## Crystals of space group R3: calculated effective electron mass and minimum direct gap

We used GPAW 26.7.0 with LDA to calculate the effective electron mass and minimum direct gap of 8 crystals of space group R3, and the table summarizes what came out. The geometries used here come from earlier relaxations with PBEsol. The column of mean atomic masses is derived from the formulas, not from the calculations.

| crystal | mean atomic mass (u) | electron mass (mₑ) | minimum direct gap (eV) |
|---|---|---|---|
| Li2NbBiO6 | 41.18 | 0.8 | 1.70 |
| KLiTa2O6 | 50.39 | 0.9 | 2.78 |
| Al2Te3 | 87.35 | 0.1 | 0.56 |
| MgCdSn2O6 | 47.01 | 0.2 | 1.79 |
| Al2S3 | 30.03 | 0.2 | 1.79 |
| LiHgAs3O6 | 48.03 | 0.8 | 2.06 |
| Al2Se3 | 58.18 | 0.2 | 0.95 |
| CsCdAs3O6 | 51.46 | 0.9 | 2.57 |

Of all the crystals listed, KLiTa2O6 has the largest minimum direct gap (2.78 eV) and Al2Te3 the smallest (0.56 eV). As a rule, though not in every case, the crystals with a larger effective electron mass are also those with a larger minimum direct gap. Li2NbBiO6 and MgCdSn2O6 go against this tendency: with an effective electron mass of 0.8 mₑ, Li2NbBiO6 exceeds MgCdSn2O6 (0.2 mₑ) in this respect, yet its minimum direct gap, 1.70 eV, is smaller than that of MgCdSn2O6, 1.79 eV. Taken as a group, the 5 crystals that contain oxygen average 2.18 eV in minimum direct gap, against 1.10 eV for all other entries. The minimum direct gap drops steadily along Al2S3 1.79 eV, Al2Se3 0.95 eV, Al2Te3 0.56 eV, as one element is replaced by the next heavier member of its group.